**Titanium-doped crystals: change in volume per atom, substitution energy and distance to the site's neighbours**

For 10 titanium-doped crystals, we calculated the change in volume per atom, substitution energy and distance to the site's neighbours with PET-OMat-S in UPET, and the results are collected in the table below.

| crystal | crystal structure | defect | change in volume (%) | substitution energy (eV) | mean distance to neighbours (Å) |
|---|---|---|---|---|---|
| Fe | bcc | Ti-doped, cell of 32 atoms | 1.096 | -0.776 | 2.50 |
| AlSb | wurtzite | Ti-doped, cell of 36 atoms | 0.464 | 1.015 | 2.72 |
| WSiGe | I4mm | Ti-doped, cell of 27 atoms | 0.341 | -0.929 | 2.69 |
| MoP2 | Cmc2_1 | Ti-doped, cell of 36 atoms | 0.300 | -0.680 | 2.51 |
| Ta2W2Mo | R3m | Ti-doped, cell of 35 atoms | 0.119 | 0.336 | 2.81 |
| W2C | P-31m | Ti-doped, cell of 27 atoms | -0.082 | -1.704 | 2.12 |
| ScZr3Co8 | R3m | Ti-doped, cell of 48 atoms | -0.488 | 0.171 | 2.85 |
| TaNbC2 | P-6m2 | Ti-doped, cell of 32 atoms | -0.569 | -0.760 | 2.13 |
| HfIr3 | Cu3Au type | Ti-doped, cell of 32 atoms | -0.809 | 0.432 | 2.76 |
| YScInN3 | Imm2 | Ti-doped, cell of 54 atoms | -0.866 | -3.733 | 2.25 |

At 1.015 eV, the substitution energy of Ti-doped AlSb is the highest in the table. That of Ti-doped YScInN3, -3.733 eV, is the lowest. There is a clear tendency for the substitution energy to be higher in crystals whose distance to the site's neighbours is larger. One departure from this trend involves Ti-doped ScZr3Co8 and Ti-doped AlSb: although the distance to the site's neighbours of Ti-doped ScZr3Co8 is larger (2.85 Å versus 2.72 Å), its substitution energy, 0.171 eV, is lower than that of Ti-doped AlSb, 1.015 eV. All defects considered are neutral. Their energies are given for atoms exchanged with the pure elements.